# Maximum zone-centre phonon frequency without LO shift, formation energy and volume per atom of crystals of space group I4/mcm

For 16 crystals of space group I4/mcm, the maximum zone-centre phonon frequency without LO shift, formation energy and volume per atom were calculated with PET-OMAD-S in UPET, and the table gathers the results.

\begin{tabular}{lrrr}
\hline
crystal & max. phonon at Γ, no LO shift (cm⁻¹) & formation energy (eV/atom) & volume per atom (Å³) \\
\hline
TlPbBr3 & 160 & -0.9227 & 36.6 \\
InTe & 182 & -0.2564 & 30.6 \\
GaInTe2 & 212 & -0.2681 & 28.4 \\
KInSe2 & 228 & -0.8850 & 27.6 \\
InSe & 230 & -0.4167 & 26.4 \\
ScInSe2 & 317 & -0.9974 & 25.8 \\
ZnSnTe2 & 128 & 0.0634 & 25.7 \\
InS & 330 & -0.4453 & 24.0 \\
GaTlS2 & 368 & -0.6104 & 22.9 \\
LiInSe2 & 241 & -0.7071 & 22.7 \\
ZnPbS2 & 314 & -0.5457 & 20.2 \\
Nb5Sn3 & 285 & -0.1288 & 19.0 \\
Mg5Ge3H & 855 & -0.2183 & 17.4 \\
Ti5AlSb2 & 446 & -0.5504 & 17.3 \\
HfV4Si3 & 485 & -0.4911 & 13.8 \\
TaV4Si3 & 489 & -0.5550 & 13.4 \\
\hline
\end{tabular}

ScInSe2 has the lowest formation energy in the set, -0.9974 eV/atom, while that of ZnSnTe2 is the highest, at 0.0634 eV/atom. As far as this table goes, maximum zone-centre phonon frequency without LO shift and formation energy appear unrelated.

Down a group, the formation energy grows at each step in this series: InS -0.4453 eV/atom, InSe -0.4167 eV/atom, InTe -0.2564 eV/atom. KInSe2 and InSe have nearly the same maximum zone-centre phonon frequency without LO shift, 228 cm⁻¹ and 230 cm⁻¹, yet their formation energies differ clearly: -0.8850 eV/atom against -0.4167 eV/atom. Splitting the table helps: the 3 entries that contain tellurium average -0.1537 eV/atom in formation energy, the remaining ones -0.5749 eV/atom.